Calculated with PBEsol in VASP 6.6.1: mean nearest-neighbour distance and formation energy for 15 crystals that contain zirconium. Mean atomic mass is not a calculated result. It follows from the formula.

```
crystal      structure  mean nearest-neighbour distance (Å)  mean atomic mass (u)  formation energy (eV/atom)
Zr2HfVO8         I-42m                                 1.96                  45.0                     -3.2614
ZrHfTiGeO8         I-4                                 1.87                  43.2                     -3.0565
Zr3SnO8           Immm                                 2.08                  43.4                     -3.0446
ZrHfTiSnO8          P2                                 2.00                  47.0                     -2.9844
SrZrTiSnO6       F-43m                                 2.14                  44.1                     -2.8495
ZrNb2Pb3O9          Cm                                 2.13                  69.5                     -2.2452
ZrSnPb2O6         I4mm                                 2.14                  72.0                     -2.0418
Zr4Hf2CN5         C2/m                                 2.26                  67.0                     -1.8361
ZrTaNb4N6         P3m1                                 2.19                  60.7                     -1.3211
Zr3NbWMoN6          Cm                                 2.19                  60.9                     -1.1627
ZrHf3Si4Ge4       C222                                 2.66                  85.8                     -0.5874
ZrTiW2C4          C2/m                                 2.15                  69.4                     -0.4871
ZrCu4Pd3         Im-3m                                 2.62                  83.1                     -0.1568
ZrSi5Ge3C3          Pm                                 2.05                  40.5                      0.1851
ZrTa         CsCl type                                 2.94                 136.1                      0.1966
```

On the whole, formation energy follows mean nearest-neighbour distance: the larger the mean nearest-neighbour distance, the higher the formation energy, with exceptions. Compare Zr4Hf2CN5 and ZrSi5Ge3C3. Zr4Hf2CN5 has a larger mean nearest-neighbour distance (2.26 Å vs 2.05 Å), but its formation energy is lower: -1.8361 eV/atom vs 0.1851 eV/atom.